**Calculated volume per atom, density of states near the Fermi level and formation energy of crystals that contain lanthanum**

Listed below are 15 crystals that contain lanthanum together with their volume per atom, density of states near the Fermi level and formation energy. These values were obtained from calculations with PBEsol performed in VASP.

| crystal | structure | volume per atom (Å³) | DOS within 0.2 eV of the Fermi level (states/eV per atom) | formation energy (eV/atom) |
|---|---|---|---|---|
| La3Ag | P6_3/mmc | 28.828 | 1.3 | -0.02 |
| La3Hg | I4/mmm | 29.493 | 1.3 | -0.25 |
| La2Tl | P6_3/mmc | 30.995 | 1.5 | -0.33 |
| RbLaAs | Imm2 | 32.115 | 0.7 | -0.44 |
| LaZn2InAs | P4/nmm | 21.228 | 0.4 | -0.46 |
| LaZn2SnAs | P4/nmm | 21.518 | 0.3 | -0.50 |
| LaBi2 | Cmmm | 30.882 | 0.5 | -0.77 |
| La2AgPtGe2 | P-6m2 | 22.337 | 0.6 | -0.86 |
| LaRhAs | I4_1md | 21.381 | 0.5 | -1.14 |
| NaLaTi2Se6 | P4/mmm | 23.998 | 0.4 | -1.15 |
| LaFe2SbO6 | R32 | 11.041 | 0.6 | -1.83 |
| La4Te3O3 | P2/m | 24.909 | 0.2 | -2.22 |
| LaVSO2 | P4/mmm | 14.121 | 0.6 | -2.28 |
| KLaScHfO6 | F-43m | 13.615 | 0.6 | -3.01 |
| La2TiMnO6 | P4/mmm | 11.579 | 0.3 | -3.03 |

On the whole, the volume per atom increased with the formation energy, so that crystals with a higher formation energy mostly had a larger volume per atom. This did not hold for LaZn2InAs and La4Te3O3. The formation energy of LaZn2InAs, -0.46 eV/atom, exceeded that of La4Te3O3, -2.22 eV/atom, but the volume per atom of LaZn2InAs was smaller, at 21.228 Å³ against 24.909 Å³. The 5 crystals that contain oxygen had a mean formation energy of -2.47 eV/atom, against -0.59 eV/atom for the others. Among these crystals, La2TiMnO6 had the lowest formation energy (-3.03 eV/atom) and La3Ag the highest (-0.02 eV/atom).